Effective electron mass, effective hole mass, density and minimum direct gap of crystals that contain zinc

Values of effective electron mass, effective hole mass, density and minimum direct gap for 11 crystals that contain zinc. They were calculated in GPAW with WC. Not every crystal here is known to be makeable. Some are only hypothetical.

| crystal | electron mass (mₑ) | hole mass (mₑ) | density (g/cm³) | minimum direct gap (eV) |
|---|---|---|---|---|
| ZnBeS2 (P3m1) | 0.5 | 0.544 | 3.44 | 3.1 |
| ZnAl2S4 (spinel) | 0.4 | 0.602 | 3.31 | 2.4 |
| ZnGeP2 (I-42d) | 0.4 | 0.197 | 4.20 | 1.2 |
| ZnSiP2 (I-42d) | 0.3 | 0.262 | 3.44 | 1.2 |
| MgZnCdS3 (P3m1) | 0.2 | 0.462 | 3.74 | 1.6 |
| CdZnS2 (P6_3mc) | 0.1 | 0.371 | 4.60 | 1.3 |
| Zn3SeS2 (I-4m2) | 0.1 | 0.318 | 4.65 | 1.7 |
| Zn3CdSe2S2 (P3m1) | 0.1 | 0.318 | 5.00 | 0.7 |
| Zn3CdSe3S (R3m) | 0.1 | 0.240 | 5.25 | 1.1 |
| MgZnCdTe3 (P3m1) | 0.1 | 0.229 | 5.12 | 1.0 |
| ZnSnP2 (I-42d) | 0.1 | 0.141 | 4.58 | 0.8 |

For density, the top value is 5.25 g/cm³, for Zn3CdSe3S. The bottom value is 3.31 g/cm³, for ZnAl2S4. There is a tendency here. Crystals with a higher density usually have a smaller effective electron mass. An example that breaks the trend is ZnBeS2, whose density of 3.44 g/cm³ is higher than the 3.31 g/cm³ of ZnAl2S4, but whose effective electron mass of 0.5 mₑ is larger than the 0.4 mₑ of ZnAl2S4.